## Defect formation energy and gap between filled and empty levels of point defects in crystals that contain germanium

Using GPAW with r2SCAN, I obtained defect formation energy and gap between filled and empty levels for 9 point defects in crystals that contain germanium. These are listed in the table.

| crystal | crystal structure | defect | defect formation energy (eV) | gap between filled and empty levels (eV) |
|---|---|---|---|---|
| Si3GeO8 | C2 | Si vacancy (site 2 of 2), cell of 23 atoms | 16.391 | 1.15 |
| SiGe | C2/m | Ge-on-Si antisite (site 3 of 3), cell of 36 atoms | 0.042 | 0.68 |
| Si3Ge3N8 | Pm | Ge vacancy (site 2 of 3), cell of 27 atoms | 9.081 | 0.62 |
| Si5Ge3Sn2 | Cm | Si-on-Sn antisite (next to 2 Ge and 2 Si), cell of 30 atoms | -0.158 | 0.42 |
| Si5GeSn2 | Cmm2 | Sn vacancy, cell of 31 atoms | 2.530 | 0.04 |
| Cd2SiGeAs4 | I-4 | As-on-Cd antisite (site 1 of 2), cell of 32 atoms | 2.219 | 0.00 |
| SiGe3 | P-6m2 | Ge vacancy (next to 1 Ge and 3 Si), cell of 31 atoms | 3.365 | 0.00 |
| Si3Ge4Sn | P-43m | Ge vacancy, cell of 31 atoms | 2.413 | 0.00 |
| RuGe | CsCl type | Ge-on-Ru antisite, cell of 32 atoms | 4.097 | 0.00 |

I see no clear relation between the defect formation energy and the gap between filled and empty levels in this table. Defect energies are for neutral defects, with atoms exchanged with the pure elements.